Using VASP with PBEsol, we calculated the density of states near the Fermi level, formation energy, net spin moment per atom and degree of spin polarisation near the Fermi level of 12 crystals of space group R3. The table summarizes the values.

```
crystal	DOS within 0.2 eV of the Fermi level (states/eV per atom)	formation energy (eV/atom)	net moment per atom (μB)	degree of spin polarisation (%)
ScTiAlBiO6	0.282	-2.636	0.1	19
Li2IrMoO6	0.479	-1.714	0.1	48
CdCuSn2O6	0.343	-1.323	0.1	100
MgCuGeSnO6	0.406	-1.695	0.1	100
CrFe3Si4	0.758	-0.556	0.2	10
Mn3Co3Pd	1.431	0.105	0.3	12
MnAlBi2O6	0.296	-1.815	0.4	100
Fe3SO6	0.713	-1.015	0.4	82
Fe3SeO6	0.996	-0.972	0.4	19
NaFeBi2O6	0.310	-1.235	0.5	69
Fe2BiAsO6	0.402	-1.214	0.6	100
NbMn2NiO6	0.439	-1.776	0.9	79
```

The formation energy and the density of states near the Fermi level mostly move in the same direction. A crystal with a higher formation energy usually also has a higher density of states near the Fermi level. Compare NaFeBi2O6 and NbMn2NiO6: the formation energy is higher for NaFeBi2O6 (-1.235 eV/atom as opposed to -1.776 eV/atom), yet the density of states near the Fermi level of NaFeBi2O6 is lower, at 0.310 states/eV per atom against 0.439 states/eV per atom.